**Crystals that contain nitrogen and their calculated volume per atom and maximum zone-centre phonon frequency without LO shift**

We list below the volume per atom and maximum zone-centre phonon frequency without LO shift of 8 crystals that contain nitrogen. None of these numbers is measured: all come from PET-MAD-S 1.6 calculations run in UPET 0.3.1.

| crystal | structure | volume per atom (Å³) | max. phonon at Γ, no LO shift (cm⁻¹) |
|---|---|---|---|
| SiGe5N8 | F-43m | 9.58 | 879.1 |
| Ti5SiN8 | R-3m | 10.46 | 834.3 |
| AlGa3In4N8 | P-4 | 13.20 | 695.0 |
| TiWCN | Cm | 10.13 | 692.9 |
| BaSnN3 | cubic perovskite | 15.25 | 653.6 |
| Nb5CN4 | R-3m | 10.99 | 621.1 |
| Sc4GaN5 | I4/m | 10.98 | 576.0 |
| In5Sb2AsN2 | C2 | 24.28 | 482.1 |

The volume per atom ranges from 9.58 Å³ for SiGe5N8 up to 24.28 Å³ for In5Sb2AsN2. In most of the table, the maximum zone-centre phonon frequency without LO shift falls as the volume per atom rises, so that a larger volume per atom tends to come with a lower maximum zone-centre phonon frequency without LO shift. AlGa3In4N8 and Sc4GaN5 go against the tendency. Although the volume per atom of AlGa3In4N8 is larger (13.20 Å³ versus 10.98 Å³), its maximum zone-centre phonon frequency without LO shift is higher than that of Sc4GaN5 (695.0 cm⁻¹ versus 576.0 cm⁻¹).